Calculated density and mean nearest-neighbour distance of crystals that contain silicon

For 7 crystals that contain silicon, the density and mean nearest-neighbour distance were calculated with PBEsol using VASP 6.6.1. The results are given in the table below. The mean atomic mass was not calculated but followed directly from the formula of each crystal.

| crystal | structure | density (g/cm³) | mean nearest-neighbour distance (Å) | mean atomic mass (u) |
|---|---|---|---|---|
| Si3C7 | R3m | 3.2 | 1.6389 | 17 |
| Si3Ge5C2 | R3m | 4.5 | 2.1561 | 47 |
| SiSn | Cc | 4.6 | 2.4700 | 73 |
| Si2Ge3Pb2C | Pmm2 | 6.4 | 2.2497 | 88 |
| HfWSi2O8 | Imm2 | 7.7 | 1.8031 | 46 |
| Ta3Nb2Si5 | Immm | 8.7 | 2.5482 | 87 |
| NiPtSi | P-62m | 12.1 | 2.3870 | 94 |

A tendency was seen for the mean atomic mass to be higher in crystals with a larger mean nearest-neighbour distance. The trend was broken by SiSn and Si2Ge3Pb2C: although the mean nearest-neighbour distance was larger for SiSn (2.4700 Å) than for Si2Ge3Pb2C (2.2497 Å), the mean atomic mass of SiSn was lower, at 73 u against 88 u. Ta3Nb2Si5 and NiPtSi also ran counter to the tendency, in that Ta3Nb2Si5 had a larger mean nearest-neighbour distance than NiPtSi (2.5482 Å and 2.3870 Å, respectively) but a mean atomic mass that was lower (87 u compared with 94 u).